The minimum direct gaps of 17 crystals that contain nitrogen were calculated with G0W0@PBE in VASP and are listed below. Structures: relaxed with PBE before these calculations. The mean atomic mass follows directly from the formula and was not calculated.

```
crystal,structure,minimum direct gap (eV),mean atomic mass (u)
YN,NiAs type,0.91,51
HfSiN2O,P2_1,4.96,50
AlIn2N3,I-4m2,0.94,50
GaN,NiAs type,2.11,42
ScGa3N4,P-6m2,1.63,39
YAlN2,R-3m,3.03,36
Ca3PN,Pm-3m,1.81,33
GaBPN,P3m1,1.41,31
MgGeN2,R3m,1.08,31
GaAlN2,Pmc2_1,4.13,31
LiZnN,half-Heusler,1.08,29
Li7Ag2N3,R-3m,1.52,26
ScAlN2,R-3m,3.87,25
CaMgHN,I4_1md,2.68,20
B2PN,P3m1,1.89,17
B3PN2,Imm2,1.77,15
BC2N,P222_1,3.54,12
```

The minimum direct gap is largest for HfSiN2O (4.96 eV) and smallest for YN (0.91 eV). Sorting by mean atomic mass gives no clear order in the minimum direct gap.